**Results for films that contain nitrogen: density of states near the Fermi level and work function**

Using SIESTA 5.4.2 with RPBE, we computed the density of states near the Fermi level and work function of 8 films that contain nitrogen. The table gives the values.

```
crystal,crystal structure,film,DOS within 0.2 eV of the Fermi level (states/eV per atom),work function (eV)
MoN(101),–,"8 Å, Mo at the surface",0.710,3.82
VN(10-10),NiAs type,4.8 Å,0.941,3.94
TiMoN2(11-20),P-6m2,7.0 Å,0.693,3.09
ZrN(001),rock salt,4.6 Å,0.355,1.74
TiMo2N3(101),–,"8 Å, Ti at the surface",0.560,3.23
WMo2N3(101),–,"8 Å, W at the surface",0.641,4.50
Ti7C2N5(100),C2/m,9.4 Å,0.351,2.67
VMo2N3(101),–,"8 Å, V at the surface",0.423,3.75
```

Crystals with a higher density of states near the Fermi level mostly had a larger work function as well, though not in every case. MoN(101) and WMo2N3(101) went against the tendency. The density of states near the Fermi level was higher for MoN(101) (0.710 states/eV per atom) than for WMo2N3(101) (0.641 states/eV per atom), while the work function of MoN(101) (3.82 eV) was smaller than that of WMo2N3(101) (4.50 eV). TiMoN2(11-20) and VMo2N3(101) also went against the trend: TiMoN2(11-20) had the higher density of states near the Fermi level (0.693 states/eV per atom against 0.423 states/eV per atom), yet its work function was smaller than that of VMo2N3(101) (3.09 eV against 3.75 eV). Averaged over the 5 crystals that contain molybdenum, the work function was 3.68 eV. For the remaining crystals the mean was 2.78 eV. The work function was largest for WMo2N3(101) (4.50 eV) and smallest for ZrN(001) (1.74 eV).